For each of 9 sheets that contain silicon the table gives band gap, electron affinity, energy above the bulk and ionisation energy from rev-vdW-DF2 calculations run in VASP.

| crystal | form | band gap (eV) | electron affinity (eV) | energy above the bulk (J/m²) | ionisation energy (eV) |
|---|---|---|---|---|---|
| CdSiCl6 | single layer | 3.720 | 3.987 | 0.2 | 7.71 |
| MoSiH4N2 | single layer | 1.793 | 4.705 | 0.2 | 6.50 |
| SiP | 2 layers | 1.538 | 4.159 | 0.3 | 5.70 |
| ScSiTe3 | 2 layers | 0.515 | 4.954 | 0.3 | 5.47 |
| SiH | single layer | 2.215 | 3.088 | 0.2 | 5.30 |
| InSiTe3 | 3 layers | 0.425 | 4.856 | 0.3 | 5.28 |
| SiC | single layer | 2.505 | 2.658 | 0.4 | 5.16 |
| CrSiTe3 | single layer | 0.425 | 4.701 | 0.3 | 5.13 |
| Si3H | 2 layers | 0.883 | 3.936 | 0.2 | 4.82 |

A larger band gap generally goes with a smaller electron affinity here, though not in every case. An exception: CdSiCl6 has a larger band gap than SiH (3.720 eV against 2.215 eV), yet its electron affinity is larger (3.987 eV against 3.088 eV). Compared with Si3H, MoSiH4N2 too combines a larger band gap (1.793 eV against 0.883 eV) with a larger electron affinity (4.705 eV against 3.936 eV).